### Crystals of space group P-3m1 that contain tin with their calculated volume per atom and density

This table gives calculated volume per atom and density for 7 crystals of space group P-3m1 that contain tin. The method is PET-MAD-S 1.6, and the calculations were done in UPET. No calculation lies behind the mean atomic mass. It follows directly from the formula.

```
crystal   volume per atom (Å³)  density (g/cm³)  mean atomic mass (u)
Sn2PbS3                 25.458            5.879                  90.1
GeSn2Te3                30.515            6.284                 115.5
Sn3C                    23.730            6.440                  92.0
Sn2PbSe3                28.205            6.687                 113.6
CoCuSn2                 17.627            8.476                  90.0
Ga2Ag9Sn                17.743            9.585                 102.4
Ag2AuSn                 19.427           11.356                 132.9
```

Among these crystals, Ag2AuSn has the highest density (11.356 g/cm³) and Sn2PbS3 the lowest density (5.879 g/cm³). Crystals with a higher density tend to have a smaller volume per atom.

Not every crystal fits. Ag2AuSn has the higher density (11.356 g/cm³, against 8.476 g/cm³ for CoCuSn2) but the larger volume per atom (19.427 Å³, against 17.627 Å³). Ag2AuSn has the larger volume per atom, yet it is the denser of the two. The reason is that its atoms are heavier on average: 132.9 u against 90.0 u for CoCuSn2.